Table of c-axis lattice thermal conductivity at 300 K and longitudinal speed of sound for crystals that contain gallium

Below are 8 crystals that contain gallium with their c-axis lattice thermal conductivity at 300 K and longitudinal speed of sound. The values come from calculations with PET-OMAD-S, run in UPET 0.3.1.

```
crystal            c-axis lattice thermal conductivity at 300 K (W/(m K))  longitudinal speed of sound (km/s)
MgGa2GeN4 (I-4)                                                        69                                 7.4
AlGa3InN5 (R3m)                                                        33                                 7.0
AlGa3InP5 (R3m)                                                        17                                 5.7
Ga3In2P5 (R3m)                                                         19                                 5.2
AlGa3InAs5 (R3m)                                                        9                                 4.6
Ga5Sb4As (R3m)                                                         15                                 4.0
AlGa3InSb5 (R3m)                                                        8                                 3.9
AlGa2In2Sb5 (R3m)                                                       7                                 3.7
```

A higher longitudinal speed of sound goes with a higher c-axis lattice thermal conductivity at 300 K in most cases here. This does not hold for AlGa3InP5 and Ga3In2P5. AlGa3InP5 has the higher longitudinal speed of sound of the two, 5.7 km/s against 5.2 km/s. Its c-axis lattice thermal conductivity at 300 K of 17 W/(m K) is lower than the 19 W/(m K) of Ga3In2P5. The mean c-axis lattice thermal conductivity at 300 K is 15 W/(m K) for the 5 crystals that contain aluminium and 34 W/(m K) for the rest.